Gap between filled and empty levels and maximum atomic spin moment across point defects in crystals that contain hydrogen

The table lists the gap between filled and empty levels and maximum atomic spin moment of 11 point defects in crystals that contain hydrogen, calculated with r2SCAN in VASP. Geometries were relaxed with PBE in a preceding step.

| crystal | crystal structure | defect | gap between filled and empty levels (eV) | max. spin moment of an atom (μB) |
|---|---|---|---|---|
| LiHF2 | R-3m | S-doped, cell of 32 atoms | 0.00 | 0.55 |
| CaMgH4 | P2_1/m | H vacancy (site 3 of 4), cell of 23 atoms | 0.85 | 0.06 |
| RbNaHI | P4mm | 12.5% Te | 0.00 | 0.38 |
| AgHF2 | R-3m | F interstitial, cell of 53 atoms | 0.00 | 0.10 |
| LiMgH3 | R3c | Mg vacancy, cell of 69 atoms | 0.00 | 0.14 |
| LaHO | P4/nmm | As-doped, cell of 24 atoms | 0.23 | 0.31 |
| LiFePHO5 | P-1 | O vacancy (site 5 of 5), cell of 35 atoms | 0.03 | 4.17 |
| LiH2N | I-4 | Li vacancy (14-fold site), cell of 31 atoms | 0.00 | 0.21 |
| CsLiH4SO5 | Cm | H vacancy (site 2 of 3), cell of 23 atoms | 0.49 | 0.23 |
| NaHO | P2_1/m | O interstitial, cell of 25 atoms | 0.47 | 1.01 |
| MgH2SeO5 | C2/c | Mg-on-Se antisite, cell of 36 atoms | 1.54 | 0.75 |

The largest maximum atomic spin moment belongs to the O vacancy in LiFePHO5, the smallest to the H vacancy in CaMgH4. No clear trend links maximum atomic spin moment and gap between filled and empty levels across these crystals. Mean maximum atomic spin moment: 1.29 μB for the 5 crystals that contain oxygen, 0.24 μB for the rest.